Calculated ionisation energy, electron affinity and minimum direct gap across films with (100) faces that contain arsenic

Below are 12 films with (100) faces that contain arsenic. For each one the table gives the ionisation energy, electron affinity and minimum direct gap, as calculated with HSE06@PBE in GPAW. Structure relaxation was done separately, with PBE, ahead of the calculations reported here.

| crystal | crystal structure | film | ionisation energy (eV) | electron affinity (eV) | minimum direct gap (eV) |
|---|---|---|---|---|---|
| Ga2AsP(100) | C2/m | 6.6 Å | 5.82 | 3.6 | 2.27 |
| Ga5AsP4(100) | Imm2 | 7.9 Å | 5.71 | 3.8 | 1.91 |
| Al4GaAs5(100) | Imm2 | 8.1 Å | 5.69 | 3.8 | 1.84 |
| Ga6AsP5(100) | C2 | 11.8 Å | 5.66 | 3.9 | 1.76 |
| AlGa2As2P(100) | Imm2 | 8.0 Å | 5.62 | 3.8 | 2.02 |
| Ga2InAsP2(100) | Imm2 | 6.1 Å | 5.56 | 4.4 | 1.60 |
| GaAlAs2(100) | P-4m2 | 18.3 Å | 5.48 | 3.9 | 1.81 |
| AlGa2As3(100) | Imm2 | 8.1 Å | 5.48 | 3.7 | 1.97 |
| ZnAs(100) | Pbca | 8.6 Å | 5.41 | 4.1 | 1.46 |
| As2Te3(100) | C2/m | 7.0 Å | 5.08 | 4.1 | 1.19 |
| Al4Ga2Sb3As3(100) | – | 8 Å, Sb at the surface | 4.99 | 3.8 | 1.56 |
| KMgAs(100) | P4/nmm | 4.6 Å | 3.13 | 1.5 | 1.61 |

On the whole, minimum direct gap and ionisation energy go together here: where the minimum direct gap is larger, the ionisation energy is usually higher too. Exceptions exist. Take AlGa2As3(100): its minimum direct gap, 1.97 eV, is larger than that of Ga6AsP5(100), 1.76 eV. Yet its ionisation energy, 5.48 eV, is lower than that of Ga6AsP5(100), 5.66 eV.

Another pair that does not follow the trend is KMgAs(100) and ZnAs(100). The larger minimum direct gap belongs to KMgAs(100), 1.61 eV against 1.46 eV, but KMgAs(100) has the lower ionisation energy, 3.13 eV against 5.41 eV. Splitting the table, the 9 entries that contain gallium come out at a mean minimum direct gap of 1.86 eV, compared with 1.42 eV for the remainder.